Calculations with LDA (VWN) in FLEUR MaX-R8.1 supplied the Fermi velocity and net spin moment per atom for the 8 crystals of space group P3m1 listed here. The crystal structures used here had previously been relaxed with PBEsol.

```
crystal  mean Fermi velocity (×10⁵ m/s)  net moment per atom (μB)
MnCoPt2                             1.9                       1.1
TiVCN                               2.0                       0.0
AlCoCu                              2.6                       0.3
Co2RhMo                             3.2                       0.6
MnCoRu2                             3.2                       0.0
MnMoSeS                             3.4                       0.4
CoCuAg                              3.5                       0.5
MnBiSeS                             3.7                       0.7
```

Of all the entries, MnBiSeS shows the highest Fermi velocity and MnCoPt2 the lowest: 3.7 ×10⁵ m/s against 1.9 ×10⁵ m/s. In this table, the Fermi velocity and the net spin moment per atom show no clear relation to each other.